Crystals of space group R-3: band gaps

The unnamed code was used to calculate band gaps at the r2SCAN level for 7 crystals of space group R-3, and the table reports the values obtained. Prior to these calculations, all structures were relaxed with PBEsol. The mean atomic mass is not a calculated result. It follows directly from the chemical formula.

\begin{tabular}{lrr}
\hline
crystal & mean atomic mass (u) & band gap (eV) \\
\hline
Ba3Au2 & 161.2 & 0.00 \\
Sn & 118.7 & 0.00 \\
TaRu6N7 & 63.2 & 0.00 \\
AlGaS3 & 38.6 & 2.08 \\
InCuC2O6 & 29.8 & 0.56 \\
GaCuC2O6 & 25.3 & 0.92 \\
AlCuC2O6 & 21.1 & 1.70 \\
\hline
\end{tabular}

A higher mean atomic mass is mostly accompanied by a smaller band gap. Compare AlGaS3 (mean atomic mass 38.6 u, band gap 2.08 eV) with GaCuC2O6 (mean atomic mass 25.3 u, band gap 0.92 eV). Here the crystal with the higher mean atomic mass has the larger band gap. Series with one element varied down a group: AlCuC2O6 1.70 eV, GaCuC2O6 0.92 eV, InCuC2O6 0.56 eV. The band gap decreases at each step.